# Minimum direct gaps in a set of crystals that contain oxygen

Using Quantum ESPRESSO at the PBE level, I obtained the minimum direct gaps for 18 crystals that contain oxygen, as tabulated below. The structures used here had been relaxed beforehand with PBEsol, a different method. The mean atomic mass in the table is not a result of the calculations but follows directly from each formula.

| crystal | structure | minimum direct gap (eV) | mean atomic mass (u) |
|---|---|---|---|
| YScTa2O8 | P2 | 4.29 | 52 |
| LaLuTa2O8 | P2 | 4.19 | 67 |
| La4Y2O9 | C2/m | 3.99 | 58 |
| Zr3GeO8 | Cm | 3.97 | 40 |
| Sr2ZrHfO6 | Fm-3m | 3.62 | 54 |
| Y2Ge2O7 | Fd-3m | 3.61 | 40 |
| Ca2ZrHfO6 | Fm-3m | 3.57 | 45 |
| Si3SnO8 | C2 | 3.57 | 28 |
| BaZr3Pb2O9 | Amm2 | 3.47 | 65 |
| Sr2HfTiO6 | Amm2 | 3.03 | 50 |
| WSnO5 | I4mm | 2.29 | 55 |
| YNbO4 | P2_1/c | 2.25 | 41 |
| RbKTa2O6 | Amm2 | 2.22 | 58 |
| PbBiClO2 | Cmcm | 2.06 | 97 |
| MgZn5O6 | R3 | 1.29 | 37 |
| Sr2SeSO2 | Cc | 1.21 | 53 |
| Ba2HfPbO6 | P4/mmm | 0.76 | 76 |
| Cu2O | Pn-3m | 0.61 | 48 |

At the upper end of the minimum direct gap values lies YScTa2O8 with 4.29 eV. At the lower end lies Cu2O with 0.61 eV. The mean atomic mass does not follow the minimum direct gap in any clear way here. Averaged over the 4 crystals that contain zirconium, the minimum direct gap is 3.66 eV. The remaining crystals average 2.53 eV.